### Density and volume per atom for a set of crystals that contain silver

The table lists the density and volume per atom of 9 crystals that contain silver. All values were calculated with PBEsol in VASP.

```
crystal         structure  density (g/cm³)  volume per atom (Å³)
In2Ag3Au3           P-6m2           13.339                 17.80
Tl3Ag               Fm-3m           11.785                 25.40
In3Ni6CuAg2         P-6m2            8.740                 15.45
Cd2CuAg3Sn2Se8         C2            5.825                 26.39
CdCuAgGeSe4           I-4            5.777                 24.16
Al7GaAg4              R3m            5.222                 18.29
ZnCuAgSiS4            I-4            4.330                 18.84
BeAg2SiS4             I-4            4.264                 18.55
KAgF3              P4/mmm            4.248                 15.95
```

The largest volume per atom in the table is that of Cd2CuAg3Sn2Se8, 26.39 Å³. The smallest is that of In3Ni6CuAg2, 15.45 Å³. In this set, the density does not follow the volume per atom in any clear way. The density in g/cm³ is 1.6605 times the mean atomic mass in u divided by the volume per atom in Å³.